The table below lists the volume per atom and net spin moment per atom of 8 crystals that contain europium, calculated with PBE+U in VASP 6.6.1.

| crystal | structure | volume per atom (Å³) | net moment per atom (μB) |
|---|---|---|---|
| EuZn2Sn2 | P4/nmm | 24.89 | 0.00 |
| Eu2Cu4Si3Ge | P4mm | 17.47 | 0.00 |
| EuAl2Sb4 | Pnma | 30.36 | 1.00 |
| EuZnCl4 | Pnna | 26.92 | 1.17 |
| Eu2Ga8Fe | P4/mmm | 19.87 | 1.18 |
| Eu2HfTiO6 | Fm-3m | 13.17 | 1.40 |
| EuY2Ni | Pnma | 28.27 | 1.89 |
| Eu3CrC3 | P6_3/m | 20.42 | 3.02 |

We see no consistent pattern linking volume per atom to net spin moment per atom among these crystals.